# Computed density of states near the Fermi level and work function for a set of films with (010) faces

A table of 9 films with (010) faces is given below, with the density of states near the Fermi level and work function of each. These quantities were computed with PBE, and CP2K 2026.2 was used for the calculations. The structures were not relaxed in these calculations. They had already been relaxed with PBEsol.

```json
[
  {"crystal": "Ge3Sn3S4O8(010)", "crystal structure": "–", "film": "7 Å, S at the surface", "DOS within 0.2 eV of the Fermi level (states/eV per atom)": 0.1, "work function (eV)": 5.6},
  {"crystal": "CoNiSiGe(010)", "crystal structure": "Pmc2_1", "film": "11.6 Å", "DOS within 0.2 eV of the Fermi level (states/eV per atom)": 0.4, "work function (eV)": 4.3},
  {"crystal": "HfTiSi2(010)", "crystal structure": "P2_1/m", "film": "9.2 Å", "DOS within 0.2 eV of the Fermi level (states/eV per atom)": 0.5, "work function (eV)": 3.8},
  {"crystal": "VWSi4(010)", "crystal structure": "Cmmm", "film": "11.7 Å", "DOS within 0.2 eV of the Fermi level (states/eV per atom)": 0.6, "work function (eV)": 4.4},
  {"crystal": "HfTiSi4(010)", "crystal structure": "Amm2", "film": "7.2 Å", "DOS within 0.2 eV of the Fermi level (states/eV per atom)": 0.6, "work function (eV)": 4.6},
  {"crystal": "WMo2(010)", "crystal structure": "Fmmm", "film": "8.9 Å", "DOS within 0.2 eV of the Fermi level (states/eV per atom)": 0.9, "work function (eV)": 4.7},
  {"crystal": "Co2AsP(010)", "crystal structure": "Pmn2_1", "film": "5.2 Å", "DOS within 0.2 eV of the Fermi level (states/eV per atom)": 1.0, "work function (eV)": 4.6},
  {"crystal": "ScCu(010)", "crystal structure": "Cmcm", "film": "4.9 Å", "DOS within 0.2 eV of the Fermi level (states/eV per atom)": 1.1, "work function (eV)": 3.5},
  {"crystal": "RhWS2O2(010)", "crystal structure": "Cmmm", "film": "4.0 Å", "DOS within 0.2 eV of the Fermi level (states/eV per atom)": 1.5, "work function (eV)": 5.9}
]
```

The largest work function in the table is found for RhWS2O2(010) (5.9 eV), and the smallest work function for ScCu(010) (3.5 eV). A clear link between work function and density of states near the Fermi level is not apparent in this set of crystals.